## Minimum optical phonon frequency and lattice parameter a in crystals of space group P3m1

I ran revPBE calculations in GPAW 26.7.0 for 6 crystals of space group P3m1, and the table collects the resulting minimum optical phonon frequency and lattice parameter a. Unlike the other values, the mean atomic mass comes straight from the chemical formula.

```
crystal,min. optical phonon at Γ (cm⁻¹),mean atomic mass (u),a (Å)
Zn2TeSe,46,84.3,4.25
Al2SbAs,58,62.7,4.24
GaAlP2,92,39.7,3.92
GaBP2,118,35.6,3.56
CaBe2CS,171,20.4,3.46
GaAlN2,179,31.2,3.21
```

The highest minimum optical phonon frequency in the table belongs to GaAlN2, at 179 cm⁻¹, and the lowest to Zn2TeSe, at 46 cm⁻¹. The order by minimum optical phonon frequency is the order by lattice parameter a turned upside down, for every crystal in the table.